## Calculated bulk modulus, mean nearest-neighbour distance and maximum zone-centre phonon frequency without LO shift of crystals that contain hafnium

This page gives calculated bulk modulus, mean nearest-neighbour distance and maximum zone-centre phonon frequency without LO shift for 9 crystals that contain hafnium. The calculations were done in SevenNet at the SevenNet-l3i5 level.

```json
[
  {"crystal": "Zr3HfO8 (Immm)", "bulk modulus (GPa)": 199, "mean nearest-neighbour distance (Å)": 2.11, "max. phonon at Γ, no LO shift (cm⁻¹)": 752},
  {"crystal": "Hf2ZnO5 (Cmcm)", "bulk modulus (GPa)": 150, "mean nearest-neighbour distance (Å)": 2.02, "max. phonon at Γ, no LO shift (cm⁻¹)": 706},
  {"crystal": "Ba3ZrHf2O9 (P4/mmm)", "bulk modulus (GPa)": 155, "mean nearest-neighbour distance (Å)": 2.28, "max. phonon at Γ, no LO shift (cm⁻¹)": 697},
  {"crystal": "Sr3HfSnO7 (I4mm)", "bulk modulus (GPa)": 129, "mean nearest-neighbour distance (Å)": 2.19, "max. phonon at Γ, no LO shift (cm⁻¹)": 691},
  {"crystal": "HfNb2C3 (C2/m)", "bulk modulus (GPa)": 276, "mean nearest-neighbour distance (Å)": 2.25, "max. phonon at Γ, no LO shift (cm⁻¹)": 678},
  {"crystal": "Hf7NbC4 (R3m)", "bulk modulus (GPa)": 137, "mean nearest-neighbour distance (Å)": 2.23, "max. phonon at Γ, no LO shift (cm⁻¹)": 638},
  {"crystal": "Sr2HfMoN4 (C2/m)", "bulk modulus (GPa)": 151, "mean nearest-neighbour distance (Å)": 2.30, "max. phonon at Γ, no LO shift (cm⁻¹)": 510},
  {"crystal": "Zr2HfN3 (P-3m1)", "bulk modulus (GPa)": 247, "mean nearest-neighbour distance (Å)": 2.26, "max. phonon at Γ, no LO shift (cm⁻¹)": 487},
  {"crystal": "Zr2HfTaMo2 (Imm2)", "bulk modulus (GPa)": 167, "mean nearest-neighbour distance (Å)": 2.86, "max. phonon at Γ, no LO shift (cm⁻¹)": 305}
]
```

There is a rough trend that the maximum zone-centre phonon frequency without LO shift is lower where the mean nearest-neighbour distance is larger. Ba3ZrHf2O9 and Hf7NbC4 do not follow this. The mean nearest-neighbour distance of Ba3ZrHf2O9 is larger (2.28 Å versus 2.23 Å), but its maximum zone-centre phonon frequency without LO shift of 697 cm⁻¹ is higher than the 638 cm⁻¹ of Hf7NbC4.

The highest maximum zone-centre phonon frequency without LO shift in the table belongs to Zr3HfO8 (752 cm⁻¹), the lowest maximum zone-centre phonon frequency without LO shift to Zr2HfTaMo2 (305 cm⁻¹). Ba3ZrHf2O9 and Sr2HfMoN4 have nearly the same mean nearest-neighbour distance (2.28 Å and 2.30 Å), but clearly different maximum zone-centre phonon frequencies without LO shift (697 cm⁻¹ and 510 cm⁻¹).

Not every crystal in this list is necessarily one that can be made, since calculations of this kind don't show that, and some exist only on paper.